Effective electron mass and minimum direct gap of crystals of three elements

Here are 9 crystals of three elements with their effective electron mass and minimum direct gap. The values come from BLYP calculations run in VASP. Structures: relaxed earlier with PBE, then used as they were.

```
crystal,electron mass (mₑ),minimum direct gap (eV)
LiBiO3 (R-3c),0.550,0.649
OsSbP (Pmn2_1),0.651,0.959
SiSn3O8 (Cmmm),0.215,1.152
TiSiC2 (P6_3mc),0.727,1.274
HfGeO4 (Cmmm),0.339,1.536
AlB6Sb7 (R3),0.363,1.887
Zr3Si3N8 (P-6),0.494,2.232
Hf3Si3N8 (P-6),0.451,2.392
LaScO3 (I4/mcm),1.028,3.459
```

Minimum direct gap and effective electron mass don't follow each other in any obvious way here. LaScO3 has the largest minimum direct gap in the table at 3.459 eV, and LiBiO3 the smallest at 0.649 eV.